### Crystals that contain silicon: volume per atom, formation energy and density

The table lists the volume per atom, formation energy and density of 12 crystals that contain silicon, as calculated with PBE in the unnamed code. The mean atomic mass column follows directly from the formula, not from the calculations.

```
crystal,structure,volume per atom (Å³),mean atomic mass (u),formation energy (eV/atom),density (g/cm³)
TiPtRu3Si5,P4mm,13.466,69,-0.51,8.47
TaNbMoSi6,P2,14.318,60,-0.49,6.94
Ti4CoPt3Si8,Pm,15.273,66,-0.49,7.21
TiTa3Si6Ge2,C2,15.006,75,-0.40,8.34
NiPtRu2Si8,R3m,15.039,57,-0.34,6.26
Mg4SiSn3N8,R3m,13.568,37,-0.33,4.54
TaMoSi2Ge2,I4_1md,15.038,80,-0.27,8.80
Ta2VSi3C6,P3m1,11.945,47,0.01,6.59
SiGe4Sn,P3m1,25.220,73,0.06,4.80
SiGe2Sn,P3m1,25.907,73,0.10,4.68
Si8GeSn2C5,P3m1,15.362,37,0.58,4.02
SiSnC2,Imm2,14.794,43,0.73,4.79
```

A tendency is seen for the density to be lower in crystals whose formation energy is higher. TaMoSi2Ge2 does not follow this tendency. Compared with TaNbMoSi6, it has the higher formation energy (−0.27 eV/atom against −0.49 eV/atom), but the higher density (8.80 g/cm³ against 6.94 g/cm³).

Slightly too low densities are to be expected with PBE, since it usually gives volumes slightly larger than measured. No statement on whether these crystals can be made is implied by the calculations. Some of them have not been made and exist only on paper.